Below are minimum direct gaps of 9 crystals of three elements. None of the values is measured. They were computed in SIESTA 5.4.2 with PBEsol+U. These calculations start from structures relaxed with r2SCAN. The formula determines the mean atomic mass. No calculation was involved.

```
crystal  structure  mean atomic mass (u)  minimum direct gap (eV)
TiSiO4       P-3m1                 23.32                    3.562
VGa3O7         R3m                 33.83                    3.531
CaTiO3      I4/mcm                 27.19                    2.702
NiSnO3         R-3                 45.08                    1.876
SnSiO4       P-3m1                 35.13                    1.692
La4PdO8       Cmmm                 60.77                    1.257
CoSnO3         R-3                 45.13                    1.163
HfTiS4      P2_1/m                 59.10                    0.862
La4NiO8       Cmmm                 57.10                    0.840
```

The trend is negative. A higher mean atomic mass usually comes with a smaller minimum direct gap. The trend fails for La4PdO8 and La4NiO8. By mean atomic mass, La4PdO8 is ahead: 60.77 u against 57.10 u. By minimum direct gap, the result is larger for La4PdO8: 1.257 eV against 0.840 eV.